Scope: 17 point defects in crystals that contain lanthanum. Quantities: change in volume per atom and gap between filled and empty levels. All were calculated with r2SCAN in the unnamed plane-wave code.

```json
[
  {"crystal": "LaVO4", "crystal structure": "P2_1/c", "defect": "Nb-doped, cell of 24 atoms", "change in volume (%)": 1.7, "gap between filled and empty levels (eV)": 3.91},
  {"crystal": "LaTaO4", "crystal structure": "Cmc2_1", "defect": "Nb-doped, cell of 24 atoms", "change in volume (%)": 0.0, "gap between filled and empty levels (eV)": 3.71},
  {"crystal": "LaCO", "crystal structure": "C2/m", "defect": "Gd-doped, cell of 24 atoms", "change in volume (%)": -1.9, "gap between filled and empty levels (eV)": 3.33},
  {"crystal": "LaCuO2", "crystal structure": "R-3m", "defect": "S-doped, cell of 32 atoms", "change in volume (%)": 3.1, "gap between filled and empty levels (eV)": 2.57},
  {"crystal": "LaTa2AgO7", "crystal structure": "I-4m2", "defect": "Nb-doped, cell of 44 atoms", "change in volume (%)": 0.0, "gap between filled and empty levels (eV)": 1.70},
  {"crystal": "Ba2LaRuO6", "crystal structure": "R-3", "defect": "Se-doped, cell of 30 atoms", "change in volume (%)": 5.5, "gap between filled and empty levels (eV)": 0.74},
  {"crystal": "La2Zn2SbAsO2", "crystal structure": "P4mm", "defect": "Cd-doped, cell of 32 atoms", "change in volume (%)": 1.1, "gap between filled and empty levels (eV)": 0.55},
  {"crystal": "La2MgGeO6", "crystal structure": "R-3", "defect": "Sb-doped, cell of 70 atoms", "change in volume (%)": 2.1, "gap between filled and empty levels (eV)": 0.51},
  {"crystal": "LaGaS2O", "crystal structure": "Pbcm", "defect": "P-doped, cell of 40 atoms", "change in volume (%)": 3.6, "gap between filled and empty levels (eV)": 0.50},
  {"crystal": "LaGaO3", "crystal structure": "R-3c", "defect": "Pb-doped, cell of 40 atoms", "change in volume (%)": 4.7, "gap between filled and empty levels (eV)": 0.31},
  {"crystal": "LaY3O6", "crystal structure": "P3m1", "defect": "Ca-doped, cell of 40 atoms", "change in volume (%)": 0.4, "gap between filled and empty levels (eV)": 0.08},
  {"crystal": "LaY4N5", "crystal structure": "R-3m", "defect": "O-doped, cell of 30 atoms", "change in volume (%)": -0.5, "gap between filled and empty levels (eV)": 0.00},
  {"crystal": "La3SbO3", "crystal structure": "C2/m", "defect": "16.7% Ge", "change in volume (%)": -0.3, "gap between filled and empty levels (eV)": 0.00},
  {"crystal": "LaInCu2O4", "crystal structure": "C2/m", "defect": "Hg-doped, cell of 32 atoms", "change in volume (%)": 1.3, "gap between filled and empty levels (eV)": 0.00},
  {"crystal": "Na2La2Si3O10", "crystal structure": "I4/mmm", "defect": "5% F", "change in volume (%)": 0.9, "gap between filled and empty levels (eV)": 0.00},
  {"crystal": "LaBi2IO4", "crystal structure": "P4/mmm", "defect": "Sn-doped, cell of 32 atoms", "change in volume (%)": -0.8, "gap between filled and empty levels (eV)": 0.00},
  {"crystal": "La2O3", "crystal structure": "P-3m1", "defect": "F-doped, cell of 30 atoms", "change in volume (%)": 0.4, "gap between filled and empty levels (eV)": 0.00}
]
```

The change in volume per atom does not follow the gap between filled and empty levels in any clear way in this set.